# Table of maximum atomic spin moment and maximum gap near the Fermi level for point defects in crystals that contain oxygen

The table lists 18 point defects in crystals that contain oxygen together with their maximum atomic spin moment and maximum gap near the Fermi level, as calculated with revPBE in SIESTA. The crystal structures were relaxed beforehand with PBE.

```
crystal    crystal structure                                      defect  max. spin moment of an atom (μB)  max. gap near the Fermi level (eV)
LuYSi2O7                  C2                                     4.76% N                              0.66                               3.514
MnZnO2                    P1   O vacancy (site 3 of 4), cell of 31 atoms                              4.34                               0.948
Ba2HfO4               I4/mmm           Cu interstitial, cell of 36 atoms                              0.33                               1.621
HfSn3O8                 Pmmm                   N-doped, cell of 24 atoms                              0.76                               1.017
ZrHfO4                I4_1/a                Zr vacancy, cell of 23 atoms                              0.71                               3.593
GaInO3                   R-3                Ga vacancy, cell of 39 atoms                              0.48                               1.253
MgAlInO4                 R3m                In vacancy, cell of 27 atoms                              0.60                               2.455
ZrHfSi2O8              I-4m2  Si vacancy (site 1 of 2), cell of 35 atoms                              0.80                               3.616
La2Zr2O7               Fd-3m                   N-doped, cell of 44 atoms                              0.68                               3.745
Ba2LaSbO6                R-3                   P-doped, cell of 40 atoms                              0.67                               1.864
KBe2BO3F2                R32                  Ge-doped, cell of 36 atoms                              0.49                               3.806
MgZn5O6                   Cm                  Cu-doped, cell of 24 atoms                              0.57                               0.631
AlGa2InO6                 R3                  Hg-doped, cell of 40 atoms                              0.12                               1.569
Y2Si2O7                 C2/m                Si vacancy, cell of 32 atoms                              1.00                               4.001
ZrHf3O8                   P1  Hf vacancy (site 1 of 3), cell of 23 atoms                              0.81                               3.444
AlBi3O6                   R3                  Ge-doped, cell of 30 atoms                              0.35                               1.858
NbVO5                     Cm            V interstitial, cell of 29 atoms                              1.24                               1.378
SrTiO3                   R3m                  Bi-doped, cell of 35 atoms                              0.17                               1.416
```

The maximum atomic spin moment ranges from 0.12 μB for Hg-doped AlGa2InO6 up to 4.34 μB for the O vacancy in MnZnO2. Put side by side, the maximum gap near the Fermi level and maximum atomic spin moment values show no clear pattern.